Calculation setup: PBEsol, code unnamed. The table gives density of states near the Fermi level and mean nearest-neighbour distance for 6 crystals of space group P-42m.

```
crystal    DOS within 0.2 eV of the Fermi level (states/eV per atom)  mean nearest-neighbour distance (Å)
Al2InAsN4                                                      0.136                                 1.97
Ga2FeS4                                                        0.279                                 2.27
Cu2ZnSnS4                                                      0.081                                 2.30
FeCuSe2                                                        0.920                                 2.35
Ga2FeSe4                                                       0.316                                 2.40
Ga2FeTe4                                                       0.452                                 2.58
```

Mean nearest-neighbour distance ranges from 1.97 Å for Al2InAsN4 to 2.58 Å for Ga2FeTe4. There is a positive tendency between mean nearest-neighbour distance and density of states near the Fermi level. Where the mean nearest-neighbour distance is larger, the density of states near the Fermi level is mostly higher too. The tendency breaks for Cu2ZnSnS4 and Al2InAsN4. Although the mean nearest-neighbour distance of Cu2ZnSnS4 (2.30 Å) is larger than that of Al2InAsN4 (1.97 Å), the density of states near the Fermi level of Cu2ZnSnS4 (0.081 states/eV per atom) is lower than that of Al2InAsN4 (0.136 states/eV per atom). Mean nearest-neighbour distance increases steadily down the group: Ga2FeS4 2.27 Å, Ga2FeSe4 2.40 Å, Ga2FeTe4 2.58 Å.